Crystals of space group P-4m2, computed shear modulus, elastic constant C33 and Debye temperature

The table lists the shear modulus, elastic constant C33 and Debye temperature of 9 crystals of space group P-4m2, calculated with MACE-MPA-0 in MACE.

```
crystal	shear modulus (GPa)	C33 (GPa)	elastic Debye temperature (K)
Mn2Ni3Rh3	99.0	282.6	455
FeCo2Ni4Pd	95.4	278.2	473
Mn2Ni3Cu3	71.0	203.0	427
Ti2MnAl2FeCu2	60.7	167.4	444
Mg2Co3Cu3C2	59.9	273.3	452
Mg2Co3Pd3C2	52.5	232.6	378
ZnSiP2	39.7	130.0	429
MgFeTe2	14.3	51.8	190
Mg4Te3Se	13.4	52.0	203
```

In most cases, the elastic constant C33 is higher where the shear modulus is higher. Compare Mn2Ni3Cu3 and Mg2Co3Cu3C2: shear modulus 71.0 GPa against 59.9 GPa, elastic constant C33 203.0 GPa against 273.3 GPa. Despite the higher shear modulus, Mn2Ni3Cu3 has the lower elastic constant C33. For Ti2MnAl2FeCu2 and Mg2Co3Cu3C2 the shear modulus agrees closely (60.7 GPa, 59.9 GPa), while the elastic constant C33 differs clearly (167.4 GPa, 273.3 GPa). These calculations do not show whether all of these crystals can be made. Some exist only on paper.